Lattice parameter a and density of crystals of space group P-6m2 that contain ruthenium

This section reports calculated lattice parameter a and density for 8 crystals of space group P-6m2 that contain ruthenium. All values come from LDA calculations carried out in Quantum ESPRESSO.

| crystal | a (Å) | density (g/cm³) |
|---|---|---|
| Ru3Mo | 2.6979 | 12.20 |
| CuRu3 | 2.6554 | 11.93 |
| RhRu3 | 2.6741 | 12.84 |
| NiIrRu2 | 2.6592 | 14.84 |
| PtRu3 | 2.6935 | 15.30 |
| Al6CuRu | 4.2366 | 4.59 |
| NiPtRu2 | 2.6691 | 14.69 |
| Ru9Re | 2.6855 | 13.76 |

The highest density in the table belongs to PtRu3 (15.30 g/cm³). The lowest density belongs to Al6CuRu (4.59 g/cm³). In this table the lattice parameter a and the density vary without any obvious connection to one another.